Values of ionisation energy, mean nearest-neighbour distance and band gap for films that contain arsenic

Calculated ionisation energy, mean nearest-neighbour distance and band gap are given here for 12 films that contain arsenic. The method is PBEsol, and the program is GPAW 26.7.0.

```
crystal	crystal structure	film	ionisation energy (eV)	mean nearest-neighbour distance (Å)	band gap (eV)
Al2GaAs3(100)	I-4m2	6.0 Å	5.266	2.45	0.211
Al4GaAs5(100)	I-4	9.0 Å	4.926	2.49	0.533
AlGaInAs3(11-20)	P3m1	4.1 Å	5.365	2.44	1.652
In3SbAs2(100)	I-4m2	4.4 Å	4.866	2.62	1.057
Al5AsP4(100)	Imm2	5.8 Å	5.521	2.36	0.288
AlBBiAs(11-20)	R3m	3.9 Å	5.003	2.18	1.064
AlIn2AsP2(11-20)	P3m1	4.1 Å	5.518	2.42	1.797
Al2SbAs(11-20)	P3m1	6.3 Å	5.119	2.50	0.525
Ga5SbAs4(100)	Imm2	8.2 Å	4.892	2.47	0.887
CdGeAs2(110)	I-42d	6.3 Å	5.105	2.46	0.327
AlGa2As3(010)	Cm	12.1 Å	5.060	2.45	0.868
AlIn2SbAs2(11-20)	P3m1	8.6 Å	4.896	2.58	0.875
```

Of the crystals in the table, AlIn2AsP2(11-20) has the largest band gap, at 1.797 eV. The smallest band gap belongs to Al2GaAs3(100), at 0.211 eV. The ionisation energy does not follow the band gap in any clear way here. Crystals that contain indium number 4. Their band gap averages 1.345 eV. The rest average 0.588 eV.